**Effective electron mass, effective hole mass and band gap across a set of crystals of space group P4_2/mnm**

The table below lists the effective electron mass, effective hole mass and band gap of 8 crystals of space group P4_2/mnm, which I calculated with GLLB-SC in GPAW. All structures had been relaxed with r2SCAN first, and the calculations here were done on those. I took the mean atomic mass directly from the formula, as it did not come out of the calculations.

| crystal | electron mass (mₑ) | mean atomic mass (u) | hole mass (mₑ) | band gap (eV) |
|---|---|---|---|---|
| Ga3Ru | 0.77 | 77.6 | 0.275 | 0.63 |
| CdO | 0.16 | 64.2 | 0.376 | 0.97 |
| Ga3Os | 0.63 | 99.8 | 0.369 | 1.17 |
| ZnO | 0.25 | 40.7 | 0.520 | 2.35 |
| BeSe | 0.47 | 44.0 | 0.581 | 4.68 |
| BeS | 0.49 | 20.5 | 0.692 | 5.34 |
| MgO | 0.45 | 20.2 | 2.541 | 7.12 |
| BeO | 0.59 | 12.5 | 1.262 | 10.91 |

In terms of effective hole mass, MgO was at the top with 2.541 mₑ and Ga3Ru at the bottom with 0.275 mₑ. Crystals with a larger band gap mostly had a larger effective hole mass as well. Ga3Os and CdO did not fit this. The band gap of Ga3Os was larger (1.17 eV against 0.97 eV), but its effective hole mass was smaller, 0.369 mₑ against 0.376 mₑ. Taking only the 4 crystals that contain oxygen, I got a mean effective hole mass of 1.175 mₑ. The others gave a mean of 0.479 mₑ.